This entry collects 10 crystals with the Heusler structure. For each one, the maximum zone-centre phonon frequency without LO shift and lattice parameter a were calculated with MACE-MPA-0, and the runs were done in MACE 0.3.16.

| crystal | max. phonon at Γ, no LO shift (cm⁻¹) | a (Å) |
|---|---|---|
| VAlFe2 | 374.89 | 5.73 |
| MgSc2Al | 262.32 | 6.96 |
| CuAu2Sn | 115.54 | 6.63 |
| Ca2AuAs | 166.89 | 7.27 |
| VMn2Al | 336.79 | 5.80 |
| V2FeW | 233.51 | 5.98 |
| LiCo2Sn | 352.92 | 5.96 |
| V2FeMo | 256.41 | 5.96 |
| AlCu2Pt | 248.52 | 6.00 |
| NiAg2Sn | 155.97 | 6.51 |

- By and large, the maximum zone-centre phonon frequency without LO shift and the lattice parameter a move in opposite directions here: where the maximum zone-centre phonon frequency without LO shift is higher, the lattice parameter a is usually smaller.
- MgSc2Al runs against this trend. Its maximum zone-centre phonon frequency without LO shift is higher than that of V2FeW (262.32 cm⁻¹ against 233.51 cm⁻¹), yet its lattice parameter a is larger (6.96 Å against 5.98 Å).
- Of all entries, Ca2AuAs has the largest lattice parameter a (7.27 Å) and VAlFe2 has the smallest lattice parameter a (5.73 Å).
- Averaged over the 4 crystals that contain vanadium, the lattice parameter a is 5.87 Å, compared with 6.55 Å for the rest.